For 13 crystals of space group Pmn2_1, the Young's modulus, bulk modulus and formation energy were calculated with PET-OMAD-S. The calculations were performed with UPET, and the results are collected in the table.

| crystal | Young's modulus (GPa) | bulk modulus (GPa) | formation energy (eV/atom) |
|---|---|---|---|
| LiCuBr2 | 20.92 | 33.25 | −0.9721 |
| LiCuCl2 | 21.60 | 37.68 | −1.1308 |
| LiCuI2 | 23.78 | 25.66 | −0.7784 |
| Cd2SeS | 41.78 | 55.03 | −0.5960 |
| MgHg2S3 | 42.23 | 56.81 | −0.5959 |
| GaAgHg2S4 | 49.12 | 62.29 | −0.3573 |
| SiGe2Pb | 68.96 | 54.08 | 0.1849 |
| Si6GeSn4C | 86.46 | 69.04 | 0.2973 |
| InPt2As | 98.74 | 144.06 | −0.3847 |
| GeSn2C | 101.07 | 78.39 | 0.5251 |
| SiGe7 | 107.83 | 69.84 | 0.0099 |
| HfPtSi2 | 166.20 | 174.85 | −0.7066 |
| Ti2AlPt2As | 166.43 | 166.38 | −0.8084 |

With 174.85 GPa, HfPtSi2 has the highest bulk modulus of all crystals in the table, whereas the bulk modulus of LiCuI2 is lowest, at 25.66 GPa. In general, a higher bulk modulus is accompanied by a higher Young's modulus. Counter to this tendency, the Young's modulus of MgHg2S3 (42.23 GPa) is lower than that of SiGe2Pb (68.96 GPa), even though the bulk modulus of MgHg2S3 is higher (56.81 GPa vs 54.08 GPa). The mean bulk modulus amounts to 161.76 GPa for the 3 crystals that contain platinum and to 54.21 GPa for all other crystals in the table.